Calculated ionisation energy, surface energy, electron affinity and minimum direct gap for films that contain strontium

Each row is one of 9 films that contain strontium. The columns give the ionisation energy, surface energy, electron affinity and minimum direct gap. These are calculated values (r2SCAN, VASP 6.6.1).

```
crystal           crystal structure    film  ionisation energy (eV)  surface energy (J/m²)  electron affinity (eV)  minimum direct gap (eV)
SrBiIO2(100)                   Cmcm  11.7 Å                   6.240                    0.9                   4.214                     2.03
SrAl2GaAs(11-20)               P3m1   8.5 Å                   3.506                    0.6                   3.200                     0.35
SrZrO2(11-20)                   R3m   5.5 Å                   2.697                    0.5                   2.531                     0.17
Sr2PdO3(001)                   Immm  12.7 Å                   2.967                    0.7                   2.330                     0.80
SrZrO3(001)                    Pnma   8.6 Å                   6.005                    1.3                   1.969                     4.04
SrSe(110)                 rock salt  13.2 Å                   4.299                    0.8                   1.951                     2.43
Sr4CoCuN4(100)                 C2/m  18.6 Å                   1.893                    0.7                   1.741                     0.21
BaSrO2(11-20)                 P-6m2   3.6 Å                   1.975                    0.5                   0.738                     1.44
BaSrF4(100)                  P4/nmm   6.3 Å                   6.487                    0.6                   0.465                     6.02
```

As a rule, a larger minimum direct gap comes with a higher ionisation energy. There may be exceptions. Not all crystals follow it. BaSrO2(11-20) has a larger minimum direct gap than SrAl2GaAs(11-20), 1.44 eV versus 0.35 eV. Its ionisation energy, however, is lower: 1.975 eV versus 3.506 eV. The minimum direct gap spans from 0.17 eV for SrZrO2(11-20) to 6.02 eV for BaSrF4(100).